# Maximum gap near the Fermi level and maximum atomic spin moment of point defects in crystals that contain oxygen

The table below lists maximum gap near the Fermi level and maximum atomic spin moment for 16 point defects in crystals that contain oxygen. All values are calculated, using optB88-vdW in VASP 6.6.1. All crystal structures come from an earlier relaxation with r2SCAN.

```
crystal    crystal structure                        defect  max. gap near the Fermi level (eV)  max. spin moment of an atom (μB)
RbSO2F                P2_1/m                       12.5% H                               1.837                              0.35
LaCuO2                  R-3m                        25% Cd                               1.422                              0.17
HfTiO4              P2_12_12    Ga-doped, cell of 24 atoms                               2.676                              0.16
SrWO4                 I4_1/a     P-doped, cell of 24 atoms                               1.727                              0.31
LaTaSi2O8              I-4m2  La vacancy, cell of 47 atoms                               3.253                              0.23
LiNbO3                   R-3    Hg-doped, cell of 40 atoms                               2.782                              0.32
Hf2SiSnO8              I-4m2  Sn vacancy, cell of 47 atoms                               2.454                              0.60
YTaO4                   P2/c   Y vacancy, cell of 23 atoms                               3.239                              0.44
BiFeO3                   R3c  Fe vacancy, cell of 39 atoms                               0.350                              3.63
LaYAl2O6                 R32    Zr-doped, cell of 40 atoms                               3.889                              0.63
MgZnO2                   R3m  Zn vacancy, cell of 27 atoms                               2.158                              0.26
Na2PHO4                 P2_1    Cl-doped, cell of 32 atoms                               1.764                              0.26
YPO4                I4_1/amd   Y vacancy, cell of 35 atoms                               5.636                              0.37
ScNbO4                  P2/c    Ge-doped, cell of 48 atoms                               3.237                              0.25
LaAsO4                I4_1/a    Ge-doped, cell of 24 atoms                               4.165                              0.14
LiTaO3                   R3c    Sc-doped, cell of 40 atoms                               3.612                              0.00
```

The largest maximum gap near the Fermi level in the table belongs to the Y vacancy in YPO4 (5.636 eV). The smallest belongs to the Fe vacancy in BiFeO3 (0.350 eV). I looked for a relation between maximum gap near the Fermi level and maximum atomic spin moment. In this table there isn't a clear one. The mean maximum gap near the Fermi level is 4.255 eV for the 3 crystals that contain yttrium. For all others it is 2.418 eV.